# Crystals of space group P4/mmm: calculated densities of states at the Fermi level

Using VASP with PBE, densities of states at the Fermi level were calculated for 10 crystals of space group P4/mmm. The table gives the results. The crystal structures were relaxed beforehand with PBEsol. Mean atomic masses come from the formulas, not from the calculations.

| crystal | DOS at the Fermi level (states/eV per atom) | mean atomic mass (u) |
|---|---|---|
| Ca2HfVO6 | 0.31 | 40.6 |
| Ca2TiMnO6 | 0.06 | 27.9 |
| Fe4Co4CN | 1.13 | 48.5 |
| MnFe2Co | 1.01 | 56.4 |
| VPb2SbO6 | 0.25 | 68.3 |
| Ca2TiCrO6 | 0.32 | 27.6 |
| Mn2FePd | 0.69 | 68.0 |
| Ca2TiMoO6 | 0.24 | 32.0 |
| Ba2FeHgS4 | 0.31 | 82.4 |
| Mn4Co4CN | 0.99 | 48.2 |

The density of states at the Fermi level ranges from 0.06 states/eV per atom for Ca2TiMnO6 to 1.13 states/eV per atom for Fe4Co4CN. Within this set, the density of states at the Fermi level cannot be read off from the mean atomic mass. Compare VPb2SbO6 and Mn2FePd. Their mean atomic masses almost match (68.3 u, 68.0 u), while their densities of states at the Fermi level differ clearly (0.25 states/eV per atom, 0.69 states/eV per atom).